## Table of mean nearest-neighbour distance, formation energy and density for crystals that contain lithium

I ran SevenNet-0 calculations in SevenNet 0.13.0 for 14 crystals that contain lithium, and the table collects their mean nearest-neighbour distance, formation energy and density. I took the mean atomic mass straight from the formula, not from the calculations.

| crystal | structure | mean nearest-neighbour distance (Å) | formation energy (eV/atom) | density (g/cm³) | mean atomic mass (u) |
|---|---|---|---|---|---|
| LiIr6P4 | P-6m2 | 2.3964 | −0.50 | 13.501 | 116.74 |
| Li2TaNbP2I2 | P-6m2 | 2.5896 | −0.56 | 6.329 | 75.44 |
| LiAuS2 | C2/c | 2.4032 | −0.43 | 5.669 | 67.01 |
| LiNb2HO6 | R3 | 1.7534 | −2.13 | 4.755 | 28.98 |
| Li5TaO5 | C2/m | 1.9962 | −2.37 | 4.439 | 26.88 |
| Li2TeO4 | Cmcm | 1.8974 | −1.46 | 3.947 | 29.35 |
| LiNbO3 | C2/c | 1.9498 | −2.46 | 3.888 | 29.57 |
| BaLiH3 | cubic perovskite | 2.1703 | −0.56 | 3.797 | 29.46 |
| Li3Ga2 | R-3m | 2.6812 | −0.32 | 3.492 | 32.05 |
| NaLiSc2F8 | P2/m | 2.1261 | −3.49 | 3.094 | 22.65 |
| LiAlO2 | R3m | 1.9087 | −2.66 | 3.007 | 16.48 |
| NaLiCl2O8 | Amm2 | 1.5973 | −0.58 | 2.321 | 19.07 |
| Li2ClF | P4/mmm | 2.3121 | −2.25 | 2.148 | 17.08 |
| Li5Mg | P-62m | 3.0322 | −0.02 | 0.819 | 9.83 |

On the whole, mean nearest-neighbour distance rises with formation energy in this table, with some exceptions. One case against the trend: for NaLiCl2O8 the formation energy is −0.58 eV/atom and the mean nearest-neighbour distance is 1.5973 Å, for NaLiSc2F8 the formation energy is −3.49 eV/atom and the mean nearest-neighbour distance is 2.1261 Å. The higher formation energy here comes with the smaller mean nearest-neighbour distance. Of all entries, Li5Mg has the highest formation energy, at −0.02 eV/atom, and NaLiSc2F8 has the lowest, at −3.49 eV/atom.